Calculations with PBE in Quantum ESPRESSO 7.5 were carried out for 6 crystals that contain oxygen. The table lists the resulting band gap and maximum zone-centre phonon frequency without LO shift.

\begin{tabular}{lrrr}
\hline
crystal & structure & band gap (eV) & max. phonon at Γ, no LO shift (cm⁻¹) \\
\hline
Ba2NbAlO6 & P4/mmm & 0.387 & 649 \\
Ba2CoMoO6 & Fm-3m & 0.000 & 688 \\
TiSiO4 & Cmmm & 1.106 & 828 \\
WTeO6 & R-3 & 1.544 & 907 \\
SiO2 & P6\_322 & 5.460 & 1226 \\
NaNO2 & Imm2 & 2.476 & 1310 \\
\hline
\end{tabular}

- Crystals with a higher maximum zone-centre phonon frequency without LO shift generally had a larger band gap as well.
- Against the tendency, Ba2CoMoO6 shows a higher maximum zone-centre phonon frequency without LO shift than Ba2NbAlO6 (688 cm⁻¹ vs. 649 cm⁻¹), while its band gap is smaller (0.000 eV vs. 0.387 eV).
- The largest band gap in the table belonged to SiO2, at 5.460 eV, and the smallest to Ba2CoMoO6, at 0.000 eV.